**Elastic constant C11, minimum optical phonon frequency, elastic constant C13 and shear modulus across crystals of space group P3m1**

For 16 crystals of space group P3m1, the table gives the elastic constant C11, minimum optical phonon frequency, elastic constant C13 and shear modulus as calculated with PET-OMat-S in UPET.

```
crystal,C11 (GPa),min. optical phonon at Γ (cm⁻¹),C13 (GPa),shear modulus (GPa)
Ta3Mo3Si2C4,399,58.0,192,129.5
Si3PbC4,338,84.3,59,122.7
Co6Ni5Rh,330,36.8,110,91.0
AlWN2,334,171.3,150,87.9
Co5Ni2Pt3,372,15.9,125,65.2
Ti2WSiC4,270,82.2,143,60.6
AlCoAg2,153,54.3,69,35.4
Ga5InAs6,106,32.8,28,34.0
Al2NiAu,148,77.8,92,32.5
Zn2CdCuO4,150,46.4,92,27.6
Ga3In3Sb2As4,81,26.2,26,24.6
Zn2Cd4Se3S3,74,24.8,34,18.6
Mg2Hg2SeS3,74,16.0,34,16.9
Mg2Hg4Te3S3,60,14.5,25,13.8
Mg8Te3Se4S,60,19.1,28,13.4
Ga2InBSb4,75,14.7,27,13.4
```

The elastic constant C13 ranges from 25 GPa for Mg2Hg4Te3S3 to 192 GPa for Ta3Mo3Si2C4. In most cases, the crystal with the higher elastic constant C13 also has the higher elastic constant C11. Compared with Si3PbC4, Ti2WSiC4 has a higher elastic constant C13 (143 GPa against 59 GPa) but a lower elastic constant C11 (270 GPa against 338 GPa), contrary to the trend. Zn2Cd4Se3S3 also departs from the trend. It has the higher elastic constant C13 (34 GPa against 26 GPa for Ga3In3Sb2As4), yet its elastic constant C11 is lower (74 GPa against 81 GPa).